The table gives minimum direct gaps of 8 crystals that contain titanium. These are calculated values, obtained with r2SCAN0 in VASP. Geometry relaxation was done with a different method, PBE, before these calculations. Mean atomic mass comes from the chemical formula, not from the calculations.

| crystal | structure | minimum direct gap (eV) | mean atomic mass (u) |
|---|---|---|---|
| TiSiO4 | Cmmm | 3.75 | 23.3 |
| TiGeO4 | Cmmm | 3.92 | 30.7 |
| TiTaGaO6 | P4_2nm | 4.52 | 43.8 |
| BaTiO3 | cubic perovskite | 4.27 | 46.6 |
| HfTiO4 | Pc | 5.59 | 48.4 |
| Ba2ZrTiO6 | P4mm | 5.03 | 51.0 |
| Ba2ZrTiO6 | Fm-3m | 4.85 | 51.0 |
| ZrTiPb2O6 | I4/m | 4.71 | 64.9 |

HfTiO4 has the largest minimum direct gap in the table, at 5.59 eV. TiSiO4 has the smallest, at 3.75 eV. Crystals with a higher mean atomic mass mostly have a larger minimum direct gap as well. An exception: ZrTiPb2O6 has a higher mean atomic mass than HfTiO4 (64.9 u, 48.4 u), but a smaller minimum direct gap (4.71 eV, 5.59 eV).